Values of estimated Vickers hardness, transverse speed of sound, volume per atom and bulk modulus for 7 crystals that contain indium are given below. They were computed with the unnamed plane-wave code using PBEsol.

| crystal | structure | estimated Vickers hardness (GPa) | transverse speed of sound (km/s) | volume per atom (Å³) | bulk modulus (GPa) |
|---|---|---|---|---|---|
| Ga2In5As7 | R3m | 4.3 | 2.3 | 26.62 | 58 |
| Al2InAs2P | P3m1 | 5.5 | 3.0 | 23.66 | 70 |
| Al2Ga2InP5 | Imm2 | 6.7 | 3.5 | 21.23 | 82 |
| Al3InSb3As | Pm | 4.2 | 2.5 | 28.78 | 54 |
| In5As4P | Imm2 | 4.2 | 2.2 | 27.61 | 58 |
| GaIn5SbAs5 | P3m1 | 3.8 | 2.1 | 28.30 | 54 |
| AlGaInAs3 | Imm2 | 5.3 | 2.7 | 24.45 | 65 |

Crystals with a larger volume per atom tend to have a lower bulk modulus. Volume per atom ranges from 21.23 Å³ for Al2Ga2InP5 to 28.78 Å³ for Al3InSb3As. The 4 crystals that contain aluminium have a mean volume per atom of 24.53 Å³. For the others, the mean is 27.51 Å³.